Below are the density of states near the Fermi level and volume per atom of 13 crystals of four elements. They were calculated, not measured. The method was optB88-vdW, and the program was CP2K. The mean atomic mass is not a result of the calculations. It follows from the formula.

```
crystal	DOS within 0.2 eV of the Fermi level (states/eV per atom)	mean atomic mass (u)	volume per atom (Å³)
TiVCN (R3m)	0.44	31.2	9.387
Ti2NbMoC4 (R3m)	0.40	41.6	10.511
TaNbCN (Cm)	0.52	75.0	11.295
TaCrWC (P-3m1)	0.83	107.2	13.151
ZnSi4PbN2 (P-6m2)	0.45	51.6	16.920
TaGeSnC (Pmm2)	0.61	96.1	20.404
TaWSe2S2 (P-6m2)	0.46	97.8	20.583
NbReSe2S2 (P-6m2)	0.76	83.5	20.653
LiAgTcCl6 (R3)	1.19	47.2	22.083
TaMoTe2Se2 (P-6m2)	0.58	115.0	24.939
Cd4TeSe2S (P4mm)	0.17	95.9	25.108
BiSbTe2O2 (Cmmm)	0.38	103.0	25.479
MoSnTeSe3 (P3m1)	0.32	96.5	26.167
```

The density of states near the Fermi level ranges from 0.17 states/eV per atom for Cd4TeSe2S to 1.19 states/eV per atom for LiAgTcCl6. Sorting the crystals by density of states near the Fermi level does not put them in any clear order of volume per atom. Taken together, the 4 crystals that contain tellurium average 0.36 states/eV per atom in density of states near the Fermi level. The remaining crystals average 0.63 states/eV per atom. Limitation: the calculations say nothing about whether the crystals can be made. Some exist only on paper.